Calculations with SevenNet-l3i5 in SevenNet supply the density and volume per atom of the 8 crystals that contain silver gathered in the following table. Unlike the other columns, the mean atomic mass comes from the formula, not from the calculations.

| crystal | mean atomic mass (u) | density (g/cm³) | volume per atom (Å³) |
|---|---|---|---|
| InCuAg2 (Pmm2) | 98.53 | 9.3 | 17.52 |
| LiAg3 (I4/mmm) | 82.64 | 8.0 | 17.25 |
| Zr5AgSb3 (P6_3/mcm) | 103.25 | 7.9 | 21.70 |
| ScAg2 (I4/mmm) | 86.90 | 7.5 | 19.14 |
| NaAgBi2O6 (R3) | 64.48 | 7.1 | 15.18 |
| AgSbTe2 (P4/mmm) | 121.21 | 7.0 | 28.75 |
| Ag4SeSO8 (F222) | 47.89 | 5.3 | 15.07 |
| ScAgF4 (R-3m) | 38.14 | 4.6 | 13.85 |

The volume per atom ranges from 13.85 Å³ for ScAgF4 to 28.75 Å³ for AgSbTe2. Crystals with a higher mean atomic mass mostly have a larger volume per atom as well. For InCuAg2, the mean atomic mass of 98.53 u exceeds the 86.90 u of ScAg2, yet its volume per atom is smaller, 17.52 Å³ against 19.14 Å³, contrary to the trend.